**Calculated volume per atom, maximum zone-centre phonon frequency without LO shift, Young's modulus and minimum optical phonon frequency of crystals of space group C2/m**

Ran 12 crystals of space group C2/m in UPET with PET-OMAD-S. The table lists the resulting volume per atom, maximum zone-centre phonon frequency without LO shift, Young's modulus and minimum optical phonon frequency.

| crystal | volume per atom (Å³) | max. phonon at Γ, no LO shift (cm⁻¹) | Young's modulus (GPa) | min. optical phonon at Γ (cm⁻¹) |
|---|---|---|---|---|
| Al5Ga2 | 16.4 | 301.20 | 60.1 | 59.55 |
| Ca2Nb2O7 | 15.8 | 855.69 | 81.4 | 82.39 |
| Ag2Mo3 | 15.7 | 215.16 | 136.9 | 61.22 |
| Sc3B2N5 | 9.9 | 937.18 | 171.9 | -483.19 |
| YAlGaN3 | 11.0 | 787.78 | 173.0 | -28.36 |
| Sc2Si2O7 | 11.5 | 1128.22 | 183.3 | 133.93 |
| Y6AlGaN8 | 12.9 | 598.77 | 208.8 | 67.61 |
| Al2O3 | 9.4 | 811.40 | 260.9 | 192.12 |
| Sc5PN4 | 12.5 | 570.67 | 265.0 | 134.54 |
| NbMoSi4 | 13.8 | 375.66 | 317.0 | 189.03 |
| Sc5Al2N7 | 10.4 | 700.15 | 375.3 | 145.37 |
| HfWN2 | 10.8 | 603.30 | 437.5 | 97.39 |

Largest value of minimum optical phonon frequency is for Al2O3 (192.12 cm⁻¹). Smallest is for Sc3B2N5 (-483.19 cm⁻¹). Trend: higher minimum optical phonon frequency, higher Young's modulus. It holds for most rows, not all. Not all pairs follow. For Al2O3, minimum optical phonon frequency is 192.12 cm⁻¹ and Young's modulus is 260.9 GPa. For HfWN2, minimum optical phonon frequency is 97.39 cm⁻¹ and Young's modulus is 437.5 GPa. So the higher minimum optical phonon frequency comes with the lower Young's modulus here. Negative values in the phonon table are imaginary frequencies. The structure is not stable in this form.